Calculated densities of states near the Fermi level for crystals that contain tin

The values of densities of states near the Fermi level shown here for 6 crystals that contain tin come from LDA calculations carried out in CP2K. Structures were not relaxed in these runs but taken from a prior relaxation with rVV10. Unlike the other columns, the mean atomic mass comes straight from the formula rather than from the calculations.

| crystal | structure | DOS within 0.2 eV of the Fermi level (states/eV per atom) | mean atomic mass (u) |
|---|---|---|---|
| Si3SnPbC3 | P3m1 | 0.241 | 55.77 |
| Sn2C3 | R-3m | 0.244 | 54.69 |
| GeSn4C3 | P3m1 | 0.233 | 72.94 |
| VSnS4 | C2/m | 0.500 | 49.65 |
| CuSn3O4 | P4mm | 0.224 | 60.46 |
| V2Sn2Te5 | P-3m1 | 0.812 | 108.59 |

The density of states near the Fermi level ranges from 0.224 states/eV per atom for CuSn3O4 up to 0.812 states/eV per atom for V2Sn2Te5. Knowing the mean atomic mass of a crystal in this table tells one little about its density of states near the Fermi level. The mean density of states near the Fermi level is 0.239 states/eV per atom for the 3 crystals that contain carbon and 0.512 states/eV per atom for all the others.